**Calculated density of states near the Fermi level, outward shift of the neighbours and maximum shift of a host atom of point defects in crystals that contain cadmium**

We report here the density of states near the Fermi level, outward shift of the neighbours and maximum shift of a host atom of 12 point defects in crystals that contain cadmium, as calculated at the r2SCAN level in VASP.

\begin{tabular}{lrrrrr}
\hline
crystal & crystal structure & defect & DOS within 0.4 eV of the Fermi level (states/eV per atom) & mean outward shift of neighbours (Å) & max. shift of a host atom (Å) \\
\hline
CaCd3 & Cu3Au type & Cd vacancy, cell of 31 atoms & 0.49 & 0.1 & 0.23 \\
Cd3Os4Si3 & C2/m & Cd-on-Os antisite (next to 5 Cd, 4 Os and 4 Si), cell of 30 atoms & 0.47 & 0.1 & 0.20 \\
CaLaCd2 & Heusler & Ca-on-La antisite, cell of 32 atoms & 0.64 & 0.0 & 0.03 \\
Ti2Cd & I4/mmm & Cd vacancy, cell of 26 atoms & 0.72 & 0.0 & 0.12 \\
CdPd5As & P4/mmm & Pd-on-Cd antisite, cell of 28 atoms & 0.45 & 0.0 & 0.04 \\
Mg3CdCu8 & P-4m2 & Cu-on-Mg antisite (next to 12 Cu and 4 Mg), cell of 24 atoms & 0.36 & 0.0 & 0.11 \\
CdPt3 & Cu3Au type & Pt vacancy, cell of 31 atoms & 0.78 & 0.0 & 0.16 \\
Zn5Cd & P-6m2 & Zn vacancy (site 3 of 3), cell of 23 atoms & 0.24 & -0.1 & 0.13 \\
Cd & hcp & Cd vacancy, cell of 35 atoms & 0.27 & -0.1 & 0.19 \\
CdAg & CsCl type & Ag vacancy, cell of 31 atoms & 0.28 & -0.1 & 0.11 \\
SrCd2Sb2 & P-3m1 & Sb vacancy, cell of 29 atoms & 0.12 & -0.2 & 0.53 \\
Na2CdPb & F-43m & Cd vacancy, cell of 31 atoms & 0.21 & -0.2 & 0.48 \\
\hline
\end{tabular}

Of the crystals considered, the Pt vacancy in CdPt3 has the highest density of states near the Fermi level, at 0.78 states/eV per atom, whereas the Sb vacancy in SrCd2Sb2, at 0.12 states/eV per atom, has the lowest. Crystals with a higher density of states near the Fermi level generally have a larger outward shift of the neighbours as well. The Pt vacancy in CdPt3 and the Cd-on-Os antisite in Cd3Os4Si3 depart from this pattern: with 0.78 states/eV per atom against 0.47 states/eV per atom, the Pt vacancy in CdPt3 has the higher density of states near the Fermi level, yet its outward shift of the neighbours of 0.0 Å is smaller than the 0.1 Å found for the Cd-on-Os antisite in Cd3Os4Si3.